# Density of states near the Fermi level and defect formation energy of point defects in crystals that contain carbon

Below are 7 point defects in crystals that contain carbon. For each, the table gives density of states near the Fermi level and defect formation energy, calculated with r2SCAN in GPAW 26.7.0.

| crystal | crystal structure | defect | DOS within 0.4 eV of the Fermi level (states/eV per atom) | defect formation energy (eV) |
|---|---|---|---|---|
| Ti8C5 | R-3m | Ti vacancy (4-fold site), cell of 25 atoms | 0.56 | 6.18 |
| TaSiC2 | R3m | C-on-Si antisite, cell of 28 atoms | 0.35 | 4.67 |
| Ti8CN3 | P-4m2 | Ti vacancy (site 3 of 4), cell of 23 atoms | 0.62 | 4.63 |
| Zr2HfCN2 | P3m1 | N vacancy (next to 6 Zr), cell of 23 atoms | 0.28 | 3.52 |
| Si4GeC | P3m1 | Ge vacancy, cell of 23 atoms | 0.18 | 3.38 |
| TiC | P6_3/mmc | C vacancy, cell of 31 atoms | 0.20 | 1.92 |
| Hf2CN | R-3m | C-on-N antisite, cell of 28 atoms | 0.21 | 1.55 |

Crystals with a higher defect formation energy mostly have a higher density of states near the Fermi level as well. The trend is not strict. Not every crystal fits. The Ge vacancy in Si4GeC has a higher defect formation energy than the C-on-N antisite in Hf2CN (3.38 eV against 1.55 eV), but a lower density of states near the Fermi level (0.18 states/eV per atom against 0.21 states/eV per atom).

A mean density of states near the Fermi level of 0.46 states/eV per atom holds for the 3 crystals that contain titanium. The remaining crystals average 0.26 states/eV per atom. The C-on-Si antisite in TaSiC2 and the Ti vacancy in Ti8CN3 have nearly the same defect formation energy, 4.67 eV and 4.63 eV. Their density of states near the Fermi level differs clearly: 0.35 states/eV per atom against 0.62 states/eV per atom.